### Mean nearest-neighbour distance and net spin moment per atom of crystals that contain manganese

We run PBEsol calculations in the unnamed plane-wave code on 20 crystals that contain manganese and collect their mean nearest-neighbour distance and net spin moment per atom in the table below. The formula alone fixes the mean atomic mass, so that column needs no calculation.

| crystal | mean nearest-neighbour distance (Å) | net moment per atom (μB) | mean atomic mass (u) |
|---|---|---|---|
| MnGa (P4/mmm) | 2.5668 | 0.00 | 62.33 |
| Mg3MnO4 (C2/m) | 2.1089 | 0.00 | 23.98 |
| MnO (R-3m) | 2.1827 | 0.00 | 35.47 |
| MnZnO3 (R32) | 1.9095 | 0.00 | 33.66 |
| BaMn2Bi2 (I4/mmm) | 2.9259 | 0.00 | 133.03 |
| Mn2CuIr (C2/m) | 2.5584 | 0.00 | 91.41 |
| MnCdTeSe (Cm) | 2.5555 | 0.00 | 93.48 |
| Mn2TeSe (P-6m2) | 2.6614 | 0.00 | 79.11 |
| Mn3Ga (Fm-3m) | 2.4697 | 0.01 | 58.63 |
| MnCu3Se2S2 (Cmm2) | 2.2348 | 0.25 | 58.45 |
| K4Na2MnCl8 (I4/mmm) | 2.7839 | 0.33 | 36.06 |
| MnCrB2 (I-4m2) | 1.9601 | 0.37 | 32.14 |
| MnReGe2 (P2_1) | 2.4131 | 0.45 | 96.60 |
| Mn8Cr (I4/mmm) | 2.3800 | 0.54 | 54.61 |
| Mn2ZnHgSb4 (P-3m1) | 2.6722 | 0.63 | 107.86 |
| MnFeC2O6 (R32) | 1.4609 | 0.90 | 23.08 |
| ScMn2SbO6 (Fm-3m) | 2.1136 | 1.00 | 37.26 |
| MnRhSb (half-Heusler) | 2.6006 | 1.08 | 93.20 |
| MnCuPd2 (Heusler) | 2.6044 | 1.12 | 82.83 |
| Mn3AlPt4 (Im-3m) | 2.6587 | 1.62 | 121.51 |

- Of all these crystals, MnFeC2O6 shows the smallest mean nearest-neighbour distance at 1.4609 Å, while BaMn2Bi2 reaches 2.9259 Å, the largest mean nearest-neighbour distance here.
- When the mean atomic mass goes up, the mean nearest-neighbour distance mostly goes up with it.
- Not every pair follows it. MnReGe2 has a mean atomic mass of 96.60 u and K4Na2MnCl8 one of 36.06 u, but the mean nearest-neighbour distance of MnReGe2 is 2.4131 Å, which is smaller than the 2.7839 Å of K4Na2MnCl8.
- With 35.47 u for MnO and 36.06 u for K4Na2MnCl8, the mean atomic mass barely differs, yet we get 2.1827 Å and 2.7839 Å for the mean nearest-neighbour distance.